Worked example with films that contain palladium: density of states near the Fermi level and work function

In this example, SIESTA 5.4.2 and PBEsol were used to calculate the density of states near the Fermi level and work function for 12 films that contain palladium, and the results are collected in the table below. As a preparation step, all crystal structures were relaxed with PBE.

```
crystal	crystal structure	film	DOS within 0.2 eV of the Fermi level (states/eV per atom)	work function (eV)
NiPd(11-20)	R-3m	5.4 Å	1.879	4.551
Ni3Pd2(001)	C2/m	5.5 Å	1.570	4.517
PdPtF6(11-20)	R-3	5.3 Å	1.447	7.786
Fe3Pd2Pt(110)	P4/mmm	5.8 Å	0.927	4.594
Ta2Al3Pd3(100)	–	8 Å, Pd at the surface	0.842	4.387
BaPd2BiSb(010)	Pmm2	7.3 Å	0.816	3.483
Mg4ZnPd(100)	C2/m	5.0 Å	0.508	2.798
NiPdSi(110)	half-Heusler	9.8 Å	0.497	4.824
Pd4Pt2Si2Ge(110)	Amm2	5.2 Å	0.446	4.684
PdPtSi2(010)	P2_1/m	7.2 Å	0.354	4.776
PdSb2(001)	Pa-3	13.1 Å	0.347	4.504
Ni3Pd2PtSi3(010)	Amm2	5.3 Å	0.320	4.593
```

Looking down the column, NiPd(11-20) has the highest density of states near the Fermi level in the table (1.879 states/eV per atom), while Ni3Pd2PtSi3(010) has the lowest (0.320 states/eV per atom). Comparing work function and density of states near the Fermi level in this table, no clear relation between the two appears. Here is another way to group the data. Taking only the 4 crystals that contain silicon, the mean density of states near the Fermi level is 0.404 states/eV per atom. All the others give 1.042 states/eV per atom.